Computed volume per atom, density and formation energy of crystals that contain indium

For 7 crystals that contain indium, we calculated the volume per atom, density and formation energy with PET-OMat-S, using UPET 0.3.1. The results are collected in the table. The mean atomic mass in the table is not a result of the calculations. It follows directly from the chemical formula.

```
crystal,mean atomic mass (u),volume per atom (Å³),density (g/cm³),formation energy (eV/atom)
Ga3In2N5 (R-3m),50.88,11.1,7.6,0.1349
In5Cu3 (Pm),95.59,20.7,7.7,0.0730
Al3InSb4 (P-43m),85.35,31.7,4.5,-0.1286
Al2In6PN7 (Cm),54.49,15.7,5.8,-0.1824
Al5Ga6InSb9As3 (Cm),82.86,28.9,4.8,-0.1885
AlIn4As3P2 (I-4m2),77.30,27.0,4.7,-0.2727
InCo3SnS2 (R-3m),67.78,15.7,7.2,-0.3725
```

The mean atomic mass and the volume per atom tend to move together in this table, although not every pair of crystals follows the pattern. Not every pair fits. Take In5Cu3 (mean atomic mass 95.59 u, volume per atom 20.7 Å³) and Al5Ga6InSb9As3 (mean atomic mass 82.86 u, volume per atom 28.9 Å³): In5Cu3 has the higher mean atomic mass, yet its volume per atom is smaller. If you split the table into the 4 crystals that contain aluminium and the rest, the mean volume per atom is 25.8 Å³ for the first group and 15.8 Å³ for the second. These calculations cannot decide whether each crystal can be made in practice, and a few of them exist only on paper.